The table lists mean nearest-neighbour distance and surface energy for 8 films with (010) faces. All values were calculated with SevenNet-0 in SevenNet.

| crystal | crystal structure | film | mean nearest-neighbour distance (Å) | surface energy (J/m²) |
|---|---|---|---|---|
| Ge2N2O(010) | Cmc2_1 | 11.7 Å | 1.789 | 1.455 |
| Ta2VC3(010) | Immm | 6.5 Å | 2.119 | 1.629 |
| Al3GaAs3P(010) | Cm | 6.0 Å | 2.390 | 0.640 |
| ZrP2(010) | Pnma | 7.0 Å | 2.428 | 1.118 |
| Al2CoNi2(010) | Imm2 | 5.3 Å | 2.445 | 1.959 |
| Al4Sb3As(010) | Cm | 8.6 Å | 2.553 | 0.446 |
| SnS(010) | Pnma | 8.0 Å | 2.556 | 0.239 |
| Ba6SiGeI4(010) | Fdd2 | 7.1 Å | 3.370 | 0.164 |

For mean nearest-neighbour distance, the top value is 3.370 Å, for Ba6SiGeI4(010). The bottom value is 1.789 Å, for Ge2N2O(010). A higher surface energy mostly goes with a smaller mean nearest-neighbour distance in this table. An example that breaks the trend is Al2CoNi2(010), whose surface energy of 1.959 J/m² is higher than the 1.455 J/m² of Ge2N2O(010), but whose mean nearest-neighbour distance of 2.445 Å is larger than the 1.789 Å of Ge2N2O(010).